Computed band gaps across crystals that contain oxygen

Set: 9 crystals that contain oxygen. Quantities: band gaps. Source: r2SCAN calculations in GPAW 26.7.0. Relaxation of the structures preceded these runs and used PBEsol. The column of mean atomic mass needs no calculation. The formula fixes it.

| crystal | mean atomic mass (u) | band gap (eV) |
|---|---|---|
| Y2AuO4 (I4/mmm) | 62.68 | 0.000 |
| WO3 (ReO3 type) | 57.96 | 0.925 |
| TaSbO5 (Pmc2_1) | 54.67 | 0.824 |
| Nb2PbO6 (R3) | 54.33 | 3.133 |
| TaNbO5 (Pmc2_1) | 50.55 | 3.137 |
| ScTiRuBiO6 (R3) | 49.89 | 1.450 |
| TiO2 (P4_2/nmc) | 26.62 | 2.890 |
| SiO2 (fluorite) | 20.03 | 2.642 |
| Li2H4BrClO2 (P2_1/m) | 16.53 | 5.835 |

In most cases, where the band gap is larger, the mean atomic mass is lower. The trend fails for TaNbO5 against SiO2. Band gap: 3.137 eV and 2.642 eV. Mean atomic mass: 50.55 u and 20.03 u. The mean atomic mass of TaNbO5 is higher despite the larger band gap. The same break in the trend appears for Nb2PbO6 and ScTiRuBiO6. The band gap of Nb2PbO6 (3.133 eV) is larger than that of ScTiRuBiO6 (1.450 eV). Even so, the mean atomic mass of Nb2PbO6 (54.33 u) is higher than that of ScTiRuBiO6 (49.89 u). Of all entries, Li2H4BrClO2 shows the largest band gap, 5.835 eV. At the other end is Y2AuO4, with 0.000 eV.